**Computed values of outward shift of the neighbours and maximum shift of a host atom for iron vacancies**

The following values of outward shift of the neighbours and maximum shift of a host atom were computed for 7 iron vacancies. All calculations were performed with EAM in LAMMPS.

| crystal | crystal structure | defect | mean outward shift of neighbours (Å) | max. shift of a host atom (Å) |
|---|---|---|---|---|
| FePt3 | Cu3Au type | Fe vacancy, cell of 31 atoms | -0.02 | 0.023 |
| FeNi | R-3m | Fe vacancy, cell of 31 atoms | -0.03 | 0.028 |
| FeCo3 | P4/mmm | Fe vacancy, cell of 31 atoms | -0.03 | 0.042 |
| FeNi4Pd2Pt | Pmm2 | Fe vacancy, −0.5% biaxial strain in the (010) plane, cell of 31 atoms | -0.04 | 0.149 |
| Fe2Ni | I4/mmm | Fe vacancy, −0.5% biaxial strain in the (001) plane, cell of 26 atoms | -0.05 | 0.177 |
| Fe7Ni | Cmmm | Fe vacancy (site 4 of 4), cell of 31 atoms | -0.07 | 0.094 |
| FeCo | CsCl type | Fe vacancy, cell of 31 atoms | -0.10 | 0.101 |

On the whole, a larger outward shift of the neighbours is accompanied by a smaller maximum shift of a host atom, though some exceptions occur. The trend does not hold for the Fe vacancy in FeNi4Pd2Pt and the Fe vacancy in Fe7Ni: although the Fe vacancy in FeNi4Pd2Pt has the larger outward shift of the neighbours of the two (-0.04 Å against -0.07 Å), its maximum shift of a host atom of 0.149 Å is larger than the 0.094 Å of the Fe vacancy in Fe7Ni. At one end of the range lies the Fe vacancy in Fe2Ni, whose maximum shift of a host atom of 0.177 Å is the largest in the table. At the other end lies the Fe vacancy in FePt3, with 0.023 Å. The table may be divided into the 4 crystals that contain nickel and the others. The mean maximum shift of a host atom is 0.112 Å in the first group and 0.055 Å in the second.